**Values of mean nearest-neighbour distance, formation energy and density for crystals of space group Pm**

This table gives calculated mean nearest-neighbour distance, formation energy and density for 10 crystals of space group Pm. The calculations used PET-OMat-S and were run in UPET.

| crystal | mean nearest-neighbour distance (Å) | formation energy (eV/atom) | density (g/cm³) |
|---|---|---|---|
| YAl2BN4 | 1.7175 | -1.16 | 3.5 |
| Co3NiSi3Ge | 2.2945 | -0.43 | 6.7 |
| Ni2Ru2Si3Ge | 2.3735 | -0.45 | 7.4 |
| Co2Pt2SiGe | 2.3766 | -0.36 | 12.7 |
| CoPt3Si3Ge | 2.3832 | -0.57 | 11.2 |
| PdRu3Ge4 | 2.4941 | -0.29 | 9.5 |
| LiSbSeS | 2.5861 | -0.63 | 4.3 |
| Zn2Hg4Te3Se3 | 2.6563 | -0.29 | 6.9 |
| In8Sb3As5 | 2.7158 | -0.17 | 5.3 |
| Hg3Pt3Sn2 | 2.7568 | -0.13 | 14.0 |

Among these crystals, Hg3Pt3Sn2 shows the highest formation energy (-0.13 eV/atom), while YAl2BN4 shows the lowest (-1.16 eV/atom). Across the table, the mean nearest-neighbour distance is usually larger where the formation energy is higher. Compared with LiSbSeS, Co3NiSi3Ge has a higher formation energy (-0.43 eV/atom versus -0.63 eV/atom) but a smaller mean nearest-neighbour distance (2.2945 Å versus 2.5861 Å), contrary to the general pattern.